Here we compare 9 gallium-doped crystals. For each one the table gives the maximum gap near the Fermi level and substitution energy. The values come from PBE calculations in VASP.

| crystal | crystal structure | defect | max. gap near the Fermi level (eV) | substitution energy (eV) |
|---|---|---|---|---|
| Al2PN | R3m | Ga-doped, cell of 52 atoms | 0.3 | 0.80 |
| Si2PbC3 | Imm2 | Ga-doped, cell of 30 atoms | 0.7 | 1.95 |
| Si2SnC3 | Cm | Ga-doped, cell of 24 atoms | 1.0 | 1.85 |
| MnSiN2 | Pna2_1 | Ga-doped, cell of 32 atoms | 1.3 | 2.44 |
| LiH | rock salt | Ga-doped, cell of 54 atoms | 1.5 | 3.18 |
| Mg3Zn2O5 | Immm | Ga-doped, cell of 50 atoms | 2.3 | 0.95 |
| CaCN2 | R-3m | Ga-doped, cell of 32 atoms | 3.1 | 4.28 |
| Si3SnO8 | Immm | Ga-doped, cell of 48 atoms | 3.1 | 3.61 |
| Si3GeO8 | Cmmm | Ga-doped, cell of 24 atoms | 3.3 | 4.23 |

Crystals with a higher substitution energy mostly have a larger maximum gap near the Fermi level as well. Ga-doped Mg3Zn2O5 has a substitution energy of 0.95 eV and a maximum gap near the Fermi level of 2.3 eV. Ga-doped Si2PbC3 has a higher substitution energy, 1.95 eV. Its maximum gap near the Fermi level, 0.7 eV, is nonetheless smaller. This pair goes against the trend. The maximum gap near the Fermi level ranges from 0.3 eV for Ga-doped Al2PN to 3.3 eV for Ga-doped Si3GeO8. The defects are neutral. Their energies are for atoms exchanged with the pure elements.